## Crystals of space group P3_221: shear modulus, lattice parameter a and longitudinal speed of sound

The data cover 6 crystals of space group P3_221. Their shear modulus, lattice parameter a and longitudinal speed of sound were computed in VASP at the PBE level. No calculation was needed for the mean atomic mass. The formula determines it.

| crystal | shear modulus (GPa) | a (Å) | mean atomic mass (u) | longitudinal speed of sound (km/s) |
|---|---|---|---|---|
| TiO2 | 14.3 | 5.7561 | 26.6 | 6.485 |
| SnO2 | 6.6 | 5.4657 | 50.2 | 2.317 |
| GeO2 | 25.7 | 5.0888 | 34.9 | 4.196 |
| SiO2 | 42.2 | 5.0293 | 20.0 | 5.948 |
| HgTe | 7.6 | 4.7397 | 164.1 | 1.601 |
| Te | 14.7 | 4.5160 | 127.6 | 2.585 |

In most cases, the crystal with the higher mean atomic mass has the lower longitudinal speed of sound. Some pairs break this pattern. Against the trend, the longitudinal speed of sound of TiO2 is higher than that of SiO2, at 6.485 km/s against 5.948 km/s. This holds although the mean atomic mass of TiO2 is higher, at 26.6 u against 20.0 u.